## Films with (11-20) faces: density of states near the Fermi level and work function

This page collects calculated density of states near the Fermi level and work function for 11 films with (11-20) faces. The calculations were carried out in SIESTA at the PBE level. The calculations were done on structures that had previously been relaxed with PBEsol.

| crystal | crystal structure | film | DOS within 0.2 eV of the Fermi level (states/eV per atom) | work function (eV) |
|---|---|---|---|---|
| NiPdSi4(11-20) | R-3m | 7.9 Å | 0.28 | 4.586 |
| ZrMoP2(11-20) | P-6m2 | 9.9 Å | 0.61 | 3.725 |
| Co3Ge2(11-20) | P-6m2 | 7.8 Å | 1.09 | 4.632 |
| TaMoN2(11-20) | P3m1 | 9.2 Å | 0.37 | 3.559 |
| TiNbCN(11-20) | R3m | 4.6 Å | 0.46 | 3.564 |
| Ta2AlC(11-20) | R-3m | 4.6 Å | 0.61 | 3.403 |
| Ge3C(11-20) | R3m | 5.4 Å | 0.43 | 4.524 |
| MnPtSb2(11-20) | – | 8 Å, Pt at the surface | 0.57 | 4.805 |
| Y2Sc2Si3(11-20) | P-6m2 | 7.1 Å | 0.87 | 3.353 |
| Si2GeC(11-20) | P3m1 | 3.4 Å | 0.11 | 4.391 |
| Zr2HfNbN4(11-20) | P-6m2 | 7.7 Å | 0.59 | 3.263 |

Between density of states near the Fermi level and work function, no clear connection can be made out for these crystals. For Co3Ge2(11-20), a density of states near the Fermi level of 1.09 states/eV per atom is calculated, which is the highest in the table. The lowest density of states near the Fermi level is that of Si2GeC(11-20), 0.11 states/eV per atom.